**Minimum direct gap, maximum zone-centre phonon frequency without LO shift and effective electron mass of crystals of space group Fm-3m**

Listed below are the minimum direct gap, maximum zone-centre phonon frequency without LO shift and effective electron mass of 11 crystals of space group Fm-3m, as calculated with r2SCAN in the unnamed code.

```
crystal    minimum direct gap (eV)  max. phonon at Γ, no LO shift (cm⁻¹)  electron mass (mₑ)
YNbPb2O6                     2.722                                   845                 0.3
Zn6SnO8                      1.736                                   608                 0.2
Ba2SiGeO6                    0.821                                   681                 0.2
Ba2HfTiS6                    0.311                                   453                 0.3
Rb2SnCl6                     3.051                                   308                 0.5
Sr6ZrO8                      4.351                                   572                 0.5
Sr6HfO8                      4.136                                   582                 0.5
Ba2ZrSnO6                    4.836                                   776                 0.5
CaSiF6                       8.330                                   717                 0.6
K2TaNbO6                     2.243                                   911                 0.4
BaCaZr2O6                    3.811                                   844                 0.5
```

The largest minimum direct gap in the table belongs to CaSiF6, at 8.330 eV, and the smallest to Ba2HfTiS6, at 0.311 eV. Across the table, a larger effective electron mass is mostly found in crystals whose minimum direct gap is larger. For Zn6SnO8 and Ba2HfTiS6 the tendency is reversed: minimum direct gap 1.736 eV against 0.311 eV, effective electron mass 0.2 mₑ against 0.3 mₑ, so Zn6SnO8 has the larger minimum direct gap but the smaller effective electron mass.